The table below gives the band gaps of 6 crystals of space group Cmmm that contain silicon, which I calculated with revPBE in GPAW. Before these calculations, I relaxed all structures with PBE. The mean atomic mass column comes from the formula alone, not from the calculations.

```
crystal     mean atomic mass (u)  band gap (eV)
SiGeO4                      27.5           2.51
SnSiO4                      35.1           1.60
SiCO4                       17.3           1.54
CoNi2RuSi8                  41.8           0.00
TiSi                        38.0           0.00
Co3NiSi8                    38.3           0.00
```

As a rule, a larger band gap goes with a lower mean atomic mass here, with some exceptions. The tendency does not hold for SiGeO4 and SiCO4. Although SiGeO4 has the larger band gap, 2.51 eV compared with 1.54 eV, its mean atomic mass of 27.5 u is higher than the 17.3 u of SiCO4. Mean band gap: 1.88 eV for the 3 crystals that contain oxygen, 0.00 eV for the rest. As is usual with revPBE, the calculated band gaps are likely smaller than the measured ones.